The values in the following table are the density of states near the Fermi level, mean nearest-neighbour distance, energy above the bulk and work function of 10 single layers. I obtained them from rev-vdW-DF2 calculations carried out in CP2K 2026.2.

```
crystal    DOS within 0.2 eV of the Fermi level (states/eV per atom)  mean nearest-neighbour distance (Å)  energy above the bulk (J/m²)  work function (eV)
TaNbSe2S2                                                       0.71                                 2.51                         0.400               5.937
PtTe                                                            0.65                                 2.65                         0.646               4.647
Nb3MoS8                                                         0.55                                 2.46                         0.456               6.230
ReW2MoS8                                                        0.51                                 2.41                         0.504               4.031
TaSnS4                                                          0.42                                 2.50                         0.380               5.985
HfTaSe4                                                         0.36                                 2.63                         0.405               4.913
WAsBr                                                           0.26                                 2.62                         0.656               4.505
ZrSnSe2S2                                                       0.18                                 2.64                         0.334               6.295
TiSnS4                                                          0.17                                 2.48                         0.395               6.430
Ta2PdS6                                                         0.14                                 2.41                         0.444               5.634
```

Of the crystals listed, WAsBr has the highest energy above the bulk, 0.656 J/m², and ZrSnSe2S2 the lowest, 0.334 J/m². Where one crystal has a larger work function than another, its energy above the bulk is usually lower. Compare Nb3MoS8 and TaNbSe2S2. Although the work function of Nb3MoS8 (6.230 eV) is larger than that of TaNbSe2S2 (5.937 eV), the energy above the bulk of Nb3MoS8 (0.456 J/m²) is higher than that of TaNbSe2S2 (0.400 J/m²).